### Comparison of ionisation energy and mean nearest-neighbour distance across films that contain aluminium

The values of ionisation energy and mean nearest-neighbour distance shown here for 12 films that contain aluminium come from LDA calculations carried out in VASP 6.6.1.

| crystal | crystal structure | film | ionisation energy (eV) | mean nearest-neighbour distance (Å) |
|---|---|---|---|---|
| AlIn2Sb2As(010) | Imm2 | 13.2 Å | 4.77 | 2.6045 |
| GaAlSb2(11-20) | R3m | 8.6 Å | 4.88 | 2.6261 |
| InAlSb2(11-20) | R3m | 6.7 Å | 4.96 | 2.6893 |
| Al3Sb2As(010) | Imm2 | 19.0 Å | 5.09 | 2.5172 |
| Al2Ga2In2SbAs5(11-20) | – | 8 Å, Sb at the surface | 5.14 | 2.4630 |
| Al2Ga2InAs5(010) | Imm2 | 8.1 Å | 5.24 | 2.4404 |
| Al3AsP2(100) | Imm2 | 5.8 Å | 5.67 | 2.3476 |
| Al5AsP4(11-20) | R3m | 7.8 Å | 5.82 | 2.3333 |
| AlP(10-10) | wurtzite | 13.3 Å | 5.82 | 2.3214 |
| Al2AsP(11-20) | P3m1 | 7.8 Å | 5.86 | 2.3449 |
| La2AlGaO6(11-20) | R-3 | 5.4 Å | 6.19 | 1.9368 |
| Al3GaO6(0001) | – | 9 Å, Ga at the surface | 6.54 | 1.8067 |

- InAlSb2(11-20) has the largest mean nearest-neighbour distance in the table, at 2.6893 Å, while Al3GaO6(0001) has the smallest mean nearest-neighbour distance, at 1.8067 Å.
- There is a general tendency here: where the mean nearest-neighbour distance is larger, the ionisation energy is usually lower.
- This does not hold for InAlSb2(11-20) and AlIn2Sb2As(010). The mean nearest-neighbour distance of InAlSb2(11-20) is larger (2.6893 Å against 2.6045 Å), but its ionisation energy of 4.96 eV is higher than the 4.77 eV of AlIn2Sb2As(010).